For 9 films with (10-10) faces, we calculated the mean nearest-neighbour distance and surface energy with PET-OMat-S in UPET, and the results are collected below.

```
crystal	crystal structure	film	mean nearest-neighbour distance (Å)	surface energy (J/m²)
V2AlC(10-10)	P6_3/mmc	12.6 Å	2.176	2.95
PtRh(10-10)	R-3m	5.5 Å	2.634	2.08
CuPt(10-10)	R-3m	4.7 Å	2.547	1.79
NiPd(10-10)	R-3m	3.9 Å	2.481	1.69
FeGe(10-10)	P6/mmm	11.3 Å	2.435	1.25
TiCrSb2(10-10)	P-3m1	10.5 Å	2.729	0.93
Ga5InAs3P3(10-10)	P31m	18.1 Å	2.420	0.47
MnTe(10-10)	NiAs type	3.7 Å	2.817	0.44
Zn2SeS(10-10)	P6_3mc	10.1 Å	2.335	0.40
```

Knowing the surface energy of a crystal in this table tells one little about its mean nearest-neighbour distance. V2AlC(10-10) has the highest surface energy in the table, at 2.95 J/m², while Zn2SeS(10-10) has the lowest surface energy, at 0.40 J/m².